# The minimum direct gap and effective electron mass of crystals of space group P2/c

None of the values in this table are measured. The minimum direct gap and effective electron mass of these 15 crystals of space group P2/c come from PBE calculations carried out in VASP. The mean atomic mass follows from the formula of each crystal and was not calculated.

| crystal | mean atomic mass (u) | minimum direct gap (eV) | electron mass (mₑ) |
|---|---|---|---|
| ZrHfO4 | 55.6 | 4.2 | 0.6 |
| HfGeO4 | 52.5 | 3.8 | 0.5 |
| ZrSiO4 | 30.6 | 3.8 | 1.7 |
| YNbO4 | 41.0 | 3.8 | 2.0 |
| TaInO4 | 60.0 | 3.7 | 1.0 |
| LuNbO4 | 55.3 | 3.6 | 2.4 |
| NbInO4 | 45.3 | 3.3 | 1.1 |
| ZnWO4 | 52.2 | 2.9 | 1.3 |
| ZrTiO4 | 33.8 | 2.8 | 0.7 |
| Cd2SO4 | 45.8 | 2.4 | 0.4 |
| CsSbSe2 | 103.2 | 1.5 | 0.6 |
| SrMgZnN2 | 41.1 | 1.0 | 0.1 |
| ZnTeO4 | 42.8 | 0.9 | 0.2 |
| NaAuTe4 | 121.7 | 0.8 | 0.3 |
| ZnSeO4 | 34.7 | 0.7 | 0.2 |

In most cases, going to a crystal with a larger effective electron mass also brings a larger minimum direct gap. A counterexample is LuNbO4, which has a larger effective electron mass than ZrHfO4 (2.4 mₑ against 0.6 mₑ) and still a minimum direct gap that is smaller (3.6 eV against 4.2 eV). Averaged over the 12 crystals that contain oxygen, the minimum direct gap is 3.0 eV, compared with 1.1 eV for the remaining ones.